## Effective hole mass and minimum direct gap of crystals of space group R3c that contain selenium

The table lists effective hole mass and minimum direct gap for 6 crystals of space group R3c that contain selenium, all calculated at the PBEsol level with VASP.

```
crystal   hole mass (mₑ)  minimum direct gap (eV)
Li3BiSe3            0.71                     2.34
Ag3SeNO3            1.40                     0.68
Na3AsSe3            1.07                     1.89
K3SbSe4             1.20                     1.35
Ag3AsSe3            0.34                     0.89
LiTaSe3             0.32                     0.71
```

Within this set, the effective hole mass cannot be read off from the minimum direct gap. The minimum direct gap ranges from 0.68 eV for Ag3SeNO3 to 2.34 eV for Li3BiSe3.